Crystals that contain oxygen: band gap on the k-point mesh and maximum atomic spin moment

Here we look at 12 crystals that contain oxygen. Their band gap on the k-point mesh and maximum atomic spin moment were calculated in VASP with r2SCAN, and the table below shows the results. The structures entering these calculations come from an earlier relaxation with PBE+U. Zero stands for any gap under 0.1 eV. Keep in mind that the mean atomic mass needs no calculation at all: the formula alone determines it.

| crystal | structure | gap on the k-point mesh (eV) | max. spin moment of an atom (μB) | mean atomic mass (u) |
|---|---|---|---|---|
| RbSrVO4 | P2_12_12_1 | 3.9 | 0.0 | 41.15 |
| V3Mn2Tl3O14 | P31m | 1.1 | 1.6 | 49.99 |
| Li2V3GaO8 | P2/c | 0.0 | 1.6 | 26.03 |
| SrNi4O7 | C2/c | 0.8 | 1.8 | 36.20 |
| Na2Ti7Cr2O19 | C2/m | 0.5 | 2.1 | 26.30 |
| Ba3CrRuO7 | I4mm | 0.0 | 2.6 | 56.42 |
| MgMnO3 | R-3 | 2.2 | 2.9 | 25.45 |
| Cs2CrAg2O4 | C2/m | 0.0 | 3.0 | 66.39 |
| V2CrCoO8 | C2/m | 0.3 | 3.0 | 28.40 |
| MnCr4FeO8 | Imm2 | 0.6 | 4.4 | 31.91 |
| MnAlGaO4 | Imma | 0.7 | 4.5 | 30.81 |
| MnI2O6 | P2_1 | 2.2 | 4.5 | 44.97 |

Grouping the crystals gives the following means for the band gap on the k-point mesh: 0.3 eV for the 5 that contain chromium, and 1.6 eV for the remainder. A plot of the maximum atomic spin moment against the band gap on the k-point mesh would show the points scattered without a clear trend.